# Calculated mean nearest-neighbour distance and density of states near the Fermi level of crystals of space group F-43m

This page collects calculated mean nearest-neighbour distance and density of states near the Fermi level for 18 crystals of space group F-43m. The calculations were carried out in Quantum ESPRESSO at the PBE level.

```
crystal,mean nearest-neighbour distance (Å),DOS within 0.2 eV of the Fermi level (states/eV per atom)
Be5Pd,2.235,0.15
Nb2AlCo,2.724,1.19
LiInCdNi,2.764,0.38
GaNiCuAg,2.614,0.44
Li2AlAg,2.730,0.33
Li2InNi,2.691,0.48
HfPd5,2.744,0.71
TiTaRu4,2.683,1.28
KCaNbWO6,2.149,0.24
CoNi2Pd,2.520,1.36
Li2InPd,2.773,0.38
LiMgHgPd,2.821,0.36
LiCd2Ge,2.963,0.44
TiNbRhMo,2.741,0.51
ZrNi5,2.494,1.16
Ca2LiGe,3.165,0.65
CuSO4,1.560,0.97
CoNi2Mo,2.496,1.17
```

Among the listed crystals, the mean nearest-neighbour distance is largest for Ca2LiGe, at 3.165 Å, and smallest for CuSO4, at 1.560 Å. The mean nearest-neighbour distance cannot be told from the density of states near the Fermi level here, since no clear relation between the two is found.